Listed here are 11 crystals that contain silver together with their mean nearest-neighbour distance and Fermi velocity, each obtained from a PBE+rVV10L calculation in VASP 6.6.1.

<table>
<tr><th>crystal</th><th>structure</th><th>mean nearest-neighbour distance (Å)</th><th>mean Fermi velocity (×10⁵ m/s)</th></tr>
<tr><td>InAg</td><td>WC type</td><td>2.978</td><td>11.387</td></tr>
<tr><td>AlAg</td><td>R-3m</td><td>2.800</td><td>9.579</td></tr>
<tr><td>AlAg</td><td>Pmmn</td><td>2.711</td><td>9.330</td></tr>
<tr><td>AgAu</td><td>NiAs type</td><td>2.763</td><td>8.059</td></tr>
<tr><td>NbAg</td><td>R-3m</td><td>2.838</td><td>5.428</td></tr>
<tr><td>NbAg</td><td>Cmmm</td><td>2.728</td><td>5.266</td></tr>
<tr><td>ScAg</td><td>CsCl type</td><td>2.962</td><td>4.410</td></tr>
<tr><td>AgPt3</td><td>Cu3Au type</td><td>2.815</td><td>4.142</td></tr>
<tr><td>NbAg</td><td>CsCl type</td><td>2.852</td><td>3.549</td></tr>
<tr><td>NiAgAsCl</td><td>R3m</td><td>2.424</td><td>2.576</td></tr>
<tr><td>Ti2AlAg</td><td>P3m1</td><td>2.782</td><td>2.565</td></tr>
</table>

For the crystals listed, the Fermi velocity and the mean nearest-neighbour distance appear to be unrelated in any clear way. The Fermi velocity is highest for InAg and lowest for Ti2AlAg, with values of 11.387 ×10⁵ m/s and 2.565 ×10⁵ m/s.